# Maximum atomic spin moment, energy above the bulk and mean nearest-neighbour distance for a set of sheets that contain iron

We have now completed rVV10 calculations in the unnamed plane-wave code for 11 sheets that contain iron, and the table below gives the resulting maximum atomic spin moment, energy above the bulk and mean nearest-neighbour distance for each of them.

| crystal | form | max. spin moment of an atom (μB) | energy above the bulk (J/m²) | mean nearest-neighbour distance (Å) |
|---|---|---|---|---|
| MnFePBr | 2 layers | 2.458 | 0.547 | 2.342 |
| MnFeP2Te6 | single layer | 2.944 | 0.441 | 2.542 |
| Fe2P2Se3S3 | 2 layers | 3.223 | 0.369 | 2.207 |
| TiFeI6 | 2 layers | 3.409 | 0.343 | 2.788 |
| FeI2 | 3 layers | 3.424 | 0.313 | 2.846 |
| FeBr2 | 4 layers | 3.468 | 0.305 | 2.639 |
| FeNiI4 | single layer | 3.419 | 0.301 | 2.788 |
| FeClO | single layer | 3.133 | 0.301 | 2.063 |
| MnFeCl4 | 2 layers | 4.344 | 0.272 | 2.509 |
| CdFeBr4 | single layer | 3.476 | 0.267 | 2.692 |
| FeCl3 | 2 layers | 3.815 | 0.263 | 2.409 |

The largest maximum atomic spin moment in the table belongs to MnFeCl4 (4.344 μB), and the smallest to MnFePBr (2.458 μB). On the whole, crystals with a larger maximum atomic spin moment tend to have a lower energy above the bulk, although the trend is not without exceptions.

The comparison between FeI2 and FeClO runs the other way. Although the maximum atomic spin moment of FeI2 is larger, at 3.424 μB against 3.133 μB, its energy above the bulk is higher, at 0.313 J/m² against 0.301 J/m². If we group together the 3 crystals that contain phosphorus, their mean maximum atomic spin moment comes to 2.875 μB, while the other crystals average 3.561 μB.